## Table of gap between filled and empty levels, defect formation energy and maximum shift of a host atom for point defects in crystals that contain molybdenum

The table lists gap between filled and empty levels, defect formation energy and maximum shift of a host atom for 14 point defects in crystals that contain molybdenum. All values were calculated with PBE+D3(BJ) in VASP.

```
crystal    crystal structure                                                                         defect  gap between filled and empty levels (eV)  defect formation energy (eV)  max. shift of a host atom (Å)
WMoSe4                 P-6m2  Se-on-Mo antisite, −1.2% biaxial strain in the (0001) plane, cell of 24 atoms                                      0.00                         5.327                           0.46
WMoTe2Se2               P3m1                                              Li interstitial, cell of 25 atoms                                      0.00                        -0.222                           0.09
WMoTeS3                 P3m1                                            Te-on-Mo antisite, cell of 24 atoms                                      0.00                         4.558                           0.29
WMoSe3S                 P3m1     Se-on-W antisite, −2% biaxial strain in the (0001) plane, cell of 24 atoms                                      0.00                         5.714                           0.15
MoS2                P6_3/mmc     H interstitial, +2.4% biaxial strain in the (0001) plane, cell of 25 atoms                                      0.00                         1.464                           0.06
WMo2Se3S3                 Cm                                              Cu interstitial, cell of 28 atoms                                      0.00                         1.704                           0.11
Mo2TeS3                 P3m1                                      S vacancy (site 2 of 3), cell of 23 atoms                                      0.00                         3.541                           0.06
W2Mo2Se7S               P3m1                                S-on-W antisite (site 2 of 2), cell of 36 atoms                                      0.00                         4.386                           0.12
WMoTeSe3                P3m1                                             Te-on-W antisite, cell of 24 atoms                                      0.00                         4.712                           0.22
Mo2TeSeS2               P3m1                              Te-on-Mo antisite (next to 6 S), cell of 24 atoms                                      0.00                         5.139                           0.14
Mo2TeSe3                P3m1                                              Cu interstitial, cell of 25 atoms                                      0.00                         1.532                           0.12
Mo2Se3S                 P3m1            S vacancy, −1% biaxial strain in the (0001) plane, cell of 23 atoms                                      0.14                         3.510                           0.03
Mo2TeSe2S             P2_1/m                                                    S vacancy, cell of 23 atoms                                      0.20                         3.440                           0.10
MoSeS                     Cm                                      S vacancy (site 1 of 3), cell of 26 atoms                                      0.42                         3.210                           0.07
```

As a rule, the defect formation energy is higher in crystals whose maximum shift of a host atom is larger. The tendency does not hold for every pair. For the Cu interstitial in Mo2TeSe3, the maximum shift of a host atom is larger than for the S vacancy in Mo2TeS3 (0.12 Å and 0.06 Å), but the defect formation energy is lower (1.532 eV and 3.541 eV). Of all crystals in the table, the Se-on-Mo antisite in WMoSe4 has the largest maximum shift of a host atom, with 0.46 Å. The S vacancy in Mo2Se3S has the smallest, with 0.03 Å. The 7 crystals that contain tungsten have a mean maximum shift of a host atom of 0.21 Å. The other crystals have a mean maximum shift of a host atom of 0.08 Å. Each defect is neutral. Its energy is computed for exchange of atoms with the pure elements.